Calculations with PET-OMAD-S in UPET have now been completed for 8 crystals of space group P4/m, and the table presents the resulting elastic constant C33, maximum zone-centre phonon frequency without LO shift, density and minimum optical phonon frequency.

```
crystal,C33 (GPa),"max. phonon at Γ, no LO shift (cm⁻¹)",density (g/cm³),min. optical phonon at Γ (cm⁻¹)
SrScB4C4,176.97,1334.8,3.68,119
SrTiB4C4,178.27,1375.6,3.90,95
SrZrB4C4,206.27,1342.5,4.50,142
Li2TaPO6,456.13,949.8,5.63,-513
Li2TaNbO6,488.38,866.0,5.66,-179
Li2TaAsO6,460.48,864.4,5.88,-219
Li2TaSbO6,453.94,849.1,6.09,-179
Y4InPd4Bi,110.88,176.9,8.47,58
```

Of the crystals in the table, Y4InPd4Bi has the highest density, at 8.47 g/cm³, and SrScB4C4 the lowest, at 3.68 g/cm³. In general, the higher the maximum zone-centre phonon frequency without LO shift, the lower the density, with some exceptions. The comparison of SrTiB4C4 with SrScB4C4 runs against this tendency. Although the maximum zone-centre phonon frequency without LO shift of SrTiB4C4 is higher, at 1375.6 cm⁻¹ compared with 1334.8 cm⁻¹, its density of 3.90 g/cm³ is higher than the 3.68 g/cm³ of SrScB4C4. For the 3 entries that contain boron, the mean density amounts to 4.03 g/cm³, as against 6.35 g/cm³ for the remainder. The density increases steadily along the series Li2TaPO6 5.63 g/cm³, Li2TaAsO6 5.88 g/cm³, Li2TaSbO6 6.09 g/cm³, in which one element is replaced by the next heavier member of its group.

Where a phonon frequency in the table is listed as negative, the frequency is in fact imaginary. This means that the crystal is not stable in the structure considered.